Density of states near the Fermi level, volume per atom and density for a set of crystals with the Heusler structure

For this exercise we took 19 crystals with the Heusler structure and calculated their density of states near the Fermi level, volume per atom and density with LDA, using ABINIT 10.8.3. The results are in the table.

```
crystal,DOS within 0.2 eV of the Fermi level (states/eV per atom),volume per atom (Å³),density (g/cm³)
LiIn2Pt,0.246,16.72,10.72
HfAlAu2,0.305,16.92,14.70
HfZnAu2,0.394,16.51,16.03
ZrNi2Sn,0.552,14.69,9.25
ScAlPd2,0.461,15.19,7.78
LiNi2Si,0.538,9.92,6.38
LiGa2Pt,0.222,13.67,10.37
NbWMo2,0.495,15.58,12.49
Al2NiRh,0.570,12.20,7.33
LiPd2Si,0.410,12.31,8.36
HfAlNi2,0.693,13.08,10.25
LiGa2Ir,0.379,13.21,10.64
NbAlRu2,0.090,14.09,9.49
TiNbMo2,1.022,15.44,8.94
MgInNi2,0.550,13.63,7.81
LiAl2Pt,0.236,13.37,7.95
LiAg2Si,0.230,14.19,7.34
HfInAu2,0.305,18.11,15.75
HfGaAu2,0.340,16.96,15.72
```

- Next we compared the volume per atom with the density. Crystals with a larger volume per atom mostly had a higher density as well, though not in every case.
- The trend did not hold for every pair. ScAlPd2 had the larger volume per atom (15.19 Å³ against 13.08 Å³), yet its density (7.78 g/cm³) was lower than that of HfAlNi2 (10.25 g/cm³).
- Density follows from two numbers: the mean atomic mass and the volume per atom. With the mass in u and the volume in Å³, their ratio times 1.6605 gives the density in g/cm³.
- We split the table into two groups. The 4 crystals that contain gold had a mean volume per atom of 17.12 Å³, and the rest had a mean of 13.82 Å³.
- In the series HfAlAu2 16.92 Å³, HfGaAu2 16.96 Å³, HfInAu2 18.11 Å³, only one element changed, each time to the next one down the same group. Each step raised the volume per atom.
- Looking down the volume per atom column, we found the largest value for HfInAu2 (18.11 Å³) and the smallest for LiNi2Si (9.92 Å³).